Calculated work function and density of states near the Fermi level for films that contain magnesium

Calculations with PBEsol in the unnamed code supplied the work function and density of states near the Fermi level for the 12 films that contain magnesium listed here.

```
crystal             crystal structure                     film  work function (eV)  DOS within 0.2 eV of the Fermi level (states/eV per atom)
MgCu4P2(001)                        –   9 Å, Mg at the surface                4.83                                                       0.17
MgB2(10-11)                         –  11 Å, Mg at the surface                3.61                                                       0.27
Mg3NiO4(10-10)                      –  12 Å, Ni at the surface                5.55                                                       0.31
MgAl2Cu2(010)                       –   9 Å, Mg at the surface                3.69                                                       0.42
Mg2TaPt3(101)                  P4/mmm                   11.1 Å                4.31                                                       0.45
MgSc2Cu3Si3(10-10)                  –  11 Å, Mg at the surface                3.99                                                       0.46
MgNi2Sn(110)                  Heusler                   10.8 Å                4.23                                                       0.55
Li2Mg4CoAu(11-20)                R-3m                    6.8 Å                3.81                                                       0.63
MgMnGe(100)                    P4/nmm                    3.8 Å                4.12                                                       0.75
CaMg2(10-10)                 P6_3/mmc                   16.2 Å                3.20                                                       0.76
MgAl2Cu(001)                     Cmcm                    3.5 Å                4.11                                                       0.77
MgNbPt2(110)                   P4/mmm                    4.0 Å                4.36                                                       0.79
```

The spread in work function is bounded by CaMg2(10-10), at 3.20 eV, and Mg3NiO4(10-10), at 5.55 eV. Within this set, density of states near the Fermi level and work function vary without an evident link.